The density of states near the Fermi level, distance to the site's neighbours and change in volume per atom of 11 point defects in crystals that contain platinum were computed with PBE. Quantum ESPRESSO was used for all runs, and the table shows the results.

| crystal | crystal structure | defect | DOS within 0.4 eV of the Fermi level (states/eV per atom) | mean distance to neighbours (Å) | change in volume (%) |
|---|---|---|---|---|---|
| Cu2Pt | Immm | 20% Ni | 0.55 | 2.597 | -2.561 |
| In3Pt2Sn | R3m | 16.7% Ag | 0.38 | 2.802 | -1.740 |
| Fe3Pt | Cu3Au type | 16.7% Co | 1.01 | 2.631 | -1.006 |
| GaPt6Bi | P4/mmm | Zn-doped, cell of 32 atoms | 0.52 | 2.797 | -0.253 |
| Pt2Ru3 | I4/mmm | 25% Pd, −0.8% biaxial strain in the (001) plane | 1.13 | 2.771 | -0.229 |
| AlPt3 | Cu3Au type | Zn-doped, cell of 32 atoms | 0.64 | 2.784 | 0.073 |
| CoPtO2 | R-3m | 25% Fe, −2.25% biaxial strain in the (0001) plane | 0.41 | 1.899 | 0.385 |
| PdPtSi2 | Cc | 12.5% Ga | 0.25 | 2.658 | 0.678 |
| PtSb | NiAs type | Au-doped, cell of 32 atoms | 0.49 | 2.858 | 0.778 |
| TiPtSi2 | Pmn2_1 | 25% Ge | 0.44 | 2.637 | 2.067 |
| Co3PtSi3Ge | R3 | 16.7% Ga | 0.48 | 2.744 | 6.624 |

At the top of the range in distance to the site's neighbours is Au-doped PtSb, with 2.858 Å. At the bottom is CoPtO2 with 25% Fe, with 1.899 Å. Across these crystals, the distance to the site's neighbours says little about the change in volume per atom. Pt2Ru3 with 25% Pd and Co3PtSi3Ge with 16.7% Ga are close in distance to the site's neighbours, at 2.771 Å and 2.744 Å. In change in volume per atom they are far apart, at -0.229 % and 6.624 %.